Here we consider 11 crystals of space group P4mm and report their formation energy, mean nearest-neighbour distance and density, which were calculated at the rev-vdW-DF2 level with VASP 6.6.1.

```
crystal     formation energy (eV/atom)  mean nearest-neighbour distance (Å)  density (g/cm³)
LaFeO3                           −2.57                                2.040            6.634
Zn2GePbO4                        −1.14                                2.068            6.133
Cd7SnSe6S2                       −0.52                                2.799            6.529
GaInPI                           −0.04                                2.830            5.241
LiPO2                            −1.49                                1.841            2.620
ZnSn5O6                          −1.39                                2.186            5.882
GeSnBr2O2                        −1.08                                2.461            5.735
LiSn2SbBr8                       −0.87                                2.724            3.531
ScFeO3                           −2.29                                1.936            4.128
Hf2Si2SeS                        −1.14                                2.635            8.380
ScBiO3                           −2.48                                2.068            6.918
```

- In terms of density, the table spans from LiPO2, at 2.620 g/cm³, up to Hf2Si2SeS, at 8.380 g/cm³.
- For these crystals, the density and the formation energy appear to vary independently of one another.
- Although the density of LaFeO3 (6.634 g/cm³) is close to that of Cd7SnSe6S2 (6.529 g/cm³), the formation energy is quite different: −2.57 eV/atom for LaFeO3 against −0.52 eV/atom for Cd7SnSe6S2.